The following values of shear modulus and bulk modulus for 10 crystals of space group Cmcm are calculated, not measured. The calculations used MACE-MPA-0 as implemented in MACE 0.3.16.

```
crystal    shear modulus (GPa)  bulk modulus (GPa)
Mo3B                      91.4               285.0
AlPtRu                    64.4               225.8
Mn3B                     131.4               224.6
AlNiRu                    58.0               178.0
Al2SnO5                   78.9               173.5
CoPtRuSi6                 23.0               148.6
ThAl2Pt                   40.2               110.4
ZrPb2                     30.2                72.0
Na2SnO3                   24.0                52.9
CsCaYTe3                   8.3                16.2
```

Mn3B has the highest shear modulus in the table, at 131.4 GPa, while CsCaYTe3 has the lowest, at 8.3 GPa. The shear modulus and the bulk modulus tend to go up and down together across the table. The tendency does not hold for CoPtRuSi6 and ZrPb2. Although CoPtRuSi6 has a higher bulk modulus (148.6 GPa, against 72.0 GPa for ZrPb2), its shear modulus of 23.0 GPa is lower than the 30.2 GPa of ZrPb2.